The table below gives the effective hole mass and estimated Vickers hardness of 8 crystals that contain gallium, calculated with PBE in Quantum ESPRESSO.

```
crystal,structure,hole mass (mₑ),estimated Vickers hardness (GPa)
Al2GaSbAs2,I-4m2,0.13,5.35
GaInP2,P-4m2,0.14,5.85
AlGa2As2P,Imm2,0.16,6.54
GaIn2P3,Cmc2_1,0.17,5.47
GaN,zinc blende,0.34,15.48
Al2GaInN4,Pm,0.56,14.01
GaAl3N4,P-43m,0.62,17.35
AlGaInN3,P3m1,0.71,12.24
```

The estimated Vickers hardness and the effective hole mass broadly rise together: entries whose estimated Vickers hardness is higher mostly have an effective hole mass that is larger too. One departure from the trend involves GaN and AlGaInN3. The estimated Vickers hardness is 15.48 GPa for GaN and 12.24 GPa for AlGaInN3, whereas the effective hole mass is 0.34 mₑ and 0.71 mₑ respectively, so the effective hole mass of GaN is smaller despite its higher estimated Vickers hardness.